# Calculation of minimum optical phonon frequency, birefringence and volume per atom for crystals of two elements

The table lists the minimum optical phonon frequency, birefringence and volume per atom of 6 crystals of two elements, as calculated at the PBE level with Quantum ESPRESSO.

\begin{tabular}{lrrrr}
\hline
crystal & structure & min. optical phonon at Γ (cm⁻¹) & birefringence, extraordinary less ordinary index & volume per atom (Å³) \\
\hline
MgO & P6\_3/mmc & 285.6 & 0.011 & 11.394 \\
Ge3N4 & I-43d & 144.3 & 0.000 & 11.617 \\
GeO2 & P3\_221 & 109.9 & 0.031 & 14.380 \\
K2Te & antifluorite & 101.4 & 0.000 & 45.968 \\
Zr3N4 & Fd-3m & 71.8 & 0.000 & 13.724 \\
LaBr3 & P6\_3/m & 65.7 & 0.111 & 32.315 \\
\hline
\end{tabular}

The extremes of the minimum optical phonon frequency are given by MgO with 285.6 cm⁻¹ at the upper end and by LaBr3 with 65.7 cm⁻¹ at the lower end. Crystals with a larger volume per atom tend to have a lower minimum optical phonon frequency. A departure from this tendency is seen for GeO2 and Zr3N4. Although the volume per atom of GeO2 (14.380 Å³) is larger than that of Zr3N4 (13.724 Å³), its minimum optical phonon frequency is higher, at 109.9 cm⁻¹ against 71.8 cm⁻¹. A pair with closely matching volumes per atom is formed by MgO (11.394 Å³) and Ge3N4 (11.617 Å³). Their minimum optical phonon frequencies are nevertheless clearly apart, at 285.6 cm⁻¹ and 144.3 cm⁻¹.